A table of gap between filled and empty levels, defect formation energy and outward shift of the neighbours for point defects in crystals that contain selenium

I ran PBE calculations in the unnamed code for 13 point defects in crystals that contain selenium, and the table below gives the gap between filled and empty levels, defect formation energy and outward shift of the neighbours that came out of them.

```
crystal      crystal structure                                                   defect  gap between filled and empty levels (eV)  defect formation energy (eV)  mean outward shift of neighbours (Å)
Cu2HgSnSe4               I-42m                      Se-on-Sn antisite, cell of 32 atoms                                     0.000                         1.963                                 0.026
Zn2InAgSe4                  Cm                             In vacancy, cell of 31 atoms                                     0.000                         2.830                                −0.283
AgBiP2Se6                    –  P-on-Se antisite (3-fold site), sheet, cell of 30 atoms                                     0.000                         1.115                                −0.105
InAgSe2                  I-42d                             In vacancy, cell of 31 atoms                                     0.000                         3.380                                −0.136
Bi2Sb2Te5Se                 Cm               Sb vacancy (site 2 of 2), cell of 29 atoms                                     0.000                         1.657                                 0.099
InCuSe2                  I-42d                             Se vacancy, cell of 31 atoms                                     0.092                         1.891                                 0.083
AlGaCu2Se4                 I-4                      Ga-on-Al antisite, cell of 40 atoms                                     0.307                         0.590                                 0.032
Zr2Sn2SeS7                  Cm                S vacancy (site 3 of 5), cell of 23 atoms                                     0.507                         0.899                                 0.133
Zn3CdTe2SeS                 Cm                      Se-on-Te antisite, cell of 32 atoms                                     0.637                        −0.503                                −0.130
NaLaSeO                    R3m                             Se vacancy, cell of 27 atoms                                     0.862                         3.520                                −0.218
In2SeS                       –                      Se vacancy, sheet, cell of 35 atoms                                     0.917                         2.009                                −0.281
Cd6TeSe2S3                  Cm               Se vacancy (site 1 of 2), cell of 35 atoms                                     0.986                         2.314                                −0.302
MgZnSeS                   P3m1              Se vacancy (next to 4 Mg), cell of 47 atoms                                     1.230                         3.668                                −0.277
```

The outward shift of the neighbours and the defect formation energy broadly run against each other here, so that a larger outward shift of the neighbours usually comes with a lower defect formation energy. Not every pair fits, though. The Sb vacancy in Bi2Sb2Te5Se has an outward shift of the neighbours of 0.099 Å and the Se-on-Te antisite in Zn3CdTe2SeS one of −0.130 Å, so the Sb vacancy in Bi2Sb2Te5Se is the one with the larger outward shift of the neighbours, and still its defect formation energy of 1.657 eV is higher than the −0.503 eV of the Se-on-Te antisite in Zn3CdTe2SeS. The 3 crystals that contain copper have a mean outward shift of the neighbours of 0.047 Å, while the others average −0.150 Å. The S vacancy in Zr2Sn2SeS7 comes out with the largest outward shift of the neighbours in the table (0.133 Å), and the Se vacancy in Cd6TeSe2S3 with the smallest outward shift of the neighbours (−0.302 Å). These are neutral defects, and their energies assume the atoms are exchanged with the pure elements.